## Results for films with (110) faces: density of states near the Fermi level and maximum atomic spin moment

The table lists the density of states near the Fermi level and maximum atomic spin moment of 9 films with (110) faces, calculated with r2SCAN in the unnamed code. The crystal structures were relaxed beforehand with a different method, PBEsol.

\begin{tabular}{lrrrr}
\hline
crystal & crystal structure & film & DOS within 0.2 eV of the Fermi level (states/eV per atom) & max. spin moment of an atom (μB) \\
\hline
Ce2Eu3O5(110) & – & 9 Å, Ce at the surface & 0.744 & 6.668 \\
MnFeNiPt(110) & P4mm & 5.7 Å & 0.615 & 4.106 \\
NdB6(110) & Pm-3m & 5.8 Å & 0.394 & 3.298 \\
MnFeCoSi(110) & – & 8 Å, Fe at the surface & 0.748 & 3.281 \\
MnAlCoSn(110) & – & 8 Å, Sn at the surface & 0.490 & 3.028 \\
Fe2CoNiB2(110) & Fmm2 & 7.1 Å & 0.547 & 2.839 \\
Al6Co4Ni5Ru5(110) & – & 10 Å, Co at the surface & 0.588 & 2.174 \\
Ta2CoRu(110) & P4/mmm & 6.4 Å & 0.631 & 1.652 \\
In2CoNi(110) & P4/mmm & 6.6 Å & 0.807 & 1.413 \\
\hline
\end{tabular}

- The density of states near the Fermi level is highest for In2CoNi(110), at 0.807 states/eV per atom, and lowest for NdB6(110), at 0.394 states/eV per atom.
- The density of states near the Fermi level does not follow the maximum atomic spin moment in any clear way here.
- The maximum atomic spin moment of NdB6(110), 3.298 μB, is close to that of MnFeCoSi(110), 3.281 μB. Their densities of states near the Fermi level differ clearly: 0.394 states/eV per atom against 0.748 states/eV per atom.